Computed bulk modulus and Young's modulus, crystals of four elements

VASP was used with LDA to calculate the bulk modulus and Young's modulus of the 10 crystals of four elements tabulated below.

| crystal | bulk modulus (GPa) | Young's modulus (GPa) |
|---|---|---|
| BaCaLi2H6 (Fm-3m) | 50 | 116.2 |
| Li3PSe2S2 (Fmm2) | 35 | 29.0 |
| Ga4Sb2AsP (I-4) | 68 | 102.3 |
| BeCdSeS (P3m1) | 71 | 75.8 |
| BaCaPt3O8 (R3m) | 129 | 102.9 |
| TaNb2CN2 (Immm) | 344 | 425.8 |
| Ga2In2SbAs3 (Amm2) | 61 | 80.2 |
| FeCoNiPt (P4mm) | 255 | 307.4 |
| Zr2TeSO2 (P2_1) | 132 | 115.2 |
| LuAl2GaO6 (R3) | 212 | 255.6 |

Across the set, Young's modulus ranges from 29.0 GPa for Li3PSe2S2 to 425.8 GPa for TaNb2CN2. Crystals with a higher Young's modulus generally also have a higher bulk modulus, although the pattern is not without exceptions. BaCaLi2H6 and BeCdSeS go against this tendency. The Young's modulus of BaCaLi2H6 is higher (116.2 GPa compared with 75.8 GPa), but its bulk modulus, at 50 GPa, is lower than the 71 GPa of BeCdSeS. Averaged over the 3 entries that contain sulfur, the Young's modulus is 73.3 GPa, compared with 198.6 GPa for the rest.